### Minimum direct gaps of crystals that contain oxygen

Listed are 12 crystals that contain oxygen and their minimum direct gaps. The calculations used r2SCAN+rVV10 and were carried out in VASP 6.6.1. The structures were relaxed with a different method, PBEsol, before these calculations. The mean atomic mass is not a calculated result. It follows from the chemical formula.

\begin{tabular}{lrr}
\hline
crystal & mean atomic mass (u) & minimum direct gap (eV) \\
\hline
Ta2O5 (Pbam) & 63.13 & 3.43 \\
Ba2HfTiO6 (Pmm2) & 59.70 & 3.09 \\
Zr2HfO6 (I4/mmm) & 50.77 & 4.19 \\
HfTiPb2O6 (I4/m) & 73.68 & 2.69 \\
Mg2ZrO4 (Imma) & 29.12 & 4.50 \\
ZrO2 (fluorite) & 41.07 & 4.30 \\
Zr2TiPb3O9 (Pm) & 66.39 & 3.16 \\
NaLaO2 (I4\_1/amd) & 48.47 & 3.66 \\
V2O5 (Pmmn) & 25.98 & 2.31 \\
HfO2 (P2\_1/c) & 70.16 & 4.63 \\
TaVO5 (P2/m) & 44.56 & 1.25 \\
Si2GeSnO8 (C2) & 31.29 & 4.00 \\
\hline
\end{tabular}

The mean atomic mass and the minimum direct gap show no clear relation in this table. At one end of the minimum direct gap column stands HfO2 with 4.63 eV. At the other end stands TaVO5 with 1.25 eV. Of the crystals listed, 4 contain zirconium. Their mean minimum direct gap is 4.04 eV, while the remaining crystals average 3.13 eV.